Results on electron affinity, band gap, surface energy and mean nearest-neighbour distance for films with (11-20) faces

For 9 films with (11-20) faces, the electron affinity, band gap, surface energy and mean nearest-neighbour distance have been calculated with PBEsol, using the unnamed plane-wave code. The results are collected in the table below.

```
crystal,crystal structure,film,electron affinity (eV),band gap (eV),surface energy (J/m²),mean nearest-neighbour distance (Å)
AgBr(11-20),wurtzite,13.1 Å,4.66,1.5,0.1,2.60
MgTe(11-20),NiAs type,10.5 Å,4.20,1.1,0.5,2.85
SnPb4Se5(11-20),R-3m,8.6 Å,3.75,0.8,0.4,2.83
Zn2SeS(11-20),P3m1,9.7 Å,3.66,2.2,0.4,2.32
Pb5Te2Se2S(11-20),R3m,4.4 Å,3.40,1.4,0.3,2.82
Zn2Cd2TeS3(11-20),P3m1,4.0 Å,3.40,2.6,0.2,2.34
SnPb2Se3(11-20),P-3m1,4.3 Å,3.37,1.3,0.3,2.77
MgZnHgTe3(11-20),P3m1,4.5 Å,3.35,2.1,0.2,2.64
Sc2O3(11-20),P-3m1,10.1 Å,1.81,3.1,1.6,2.02
```

In general, the larger the band gap, the smaller the mean nearest-neighbour distance, with some exceptions. This does not hold for MgTe(11-20) and SnPb4Se5(11-20). The band gap is 1.1 eV for MgTe(11-20) and 0.8 eV for SnPb4Se5(11-20), while the mean nearest-neighbour distance is 2.85 Å and 2.83 Å, so the mean nearest-neighbour distance of MgTe(11-20) is larger. A distinction can be drawn between the 3 crystals that contain lead, with a mean band gap of 1.2 eV, and the rest, with 2.1 eV. The values of band gap are bounded by those of Sc2O3(11-20) and SnPb4Se5(11-20), at 3.1 eV and 0.8 eV respectively.